Distance to the site's neighbours and change in volume per atom of point defects in crystals that contain magnesium

We calculated the distance to the site's neighbours and change in volume per atom of 13 point defects in crystals that contain magnesium. The method was MACE-MPA-0. The calculations ran in MACE.

| crystal | crystal structure | defect | mean distance to neighbours (Å) | change in volume (%) |
|---|---|---|---|---|
| MgCd3S4 | P2_1/m | Te-doped, cell of 32 atoms | 2.887 | 2.3 |
| Ba2MgInGe2 | Pmm2 | Cd-doped, cell of 24 atoms | 2.705 | 0.1 |
| MgZnO2 | P3m1 | 16.7% Cl | 2.563 | 11.4 |
| Mg3SeS2 | P3m1 | P-doped, cell of 24 atoms | 2.494 | 2.0 |
| MgSiAs2 | I-42d | P-doped, cell of 32 atoms | 2.429 | -0.8 |
| MgTa2O6 | P4_2/mnm | P-doped, cell of 36 atoms | 2.346 | 3.7 |
| Mg2C | antifluorite | Co-doped, cell of 48 atoms | 2.272 | -0.6 |
| Mg5ZnO6 | Amm2 | Na-doped, cell of 48 atoms | 2.229 | 0.9 |
| Y2MgC2 | P-6m2 | In-doped, cell of 35 atoms | 2.226 | 0.2 |
| Mg2PN3 | Cmc2_1 | Mn-doped, cell of 48 atoms | 2.129 | 0.2 |
| MgZn5O6 | Cm | In-doped, cell of 36 atoms | 2.095 | 2.0 |
| MgZn2CdO4 | Amm2 | 12.5% Fe | 2.041 | 0.3 |
| MgZnSi2O6 | R3 | 25% Ga | 1.976 | 4.2 |

The largest distance to the site's neighbours in the table belongs to Te-doped MgCd3S4, at 2.887 Å. The smallest belongs to MgZnSi2O6 with 25% Ga, at 1.976 Å. For these crystals, knowing the change in volume per atom does not help to guess the distance to the site's neighbours. The mean distance to the site's neighbours is 2.181 Å for the 5 crystals that contain zinc. It is 2.436 Å for the others.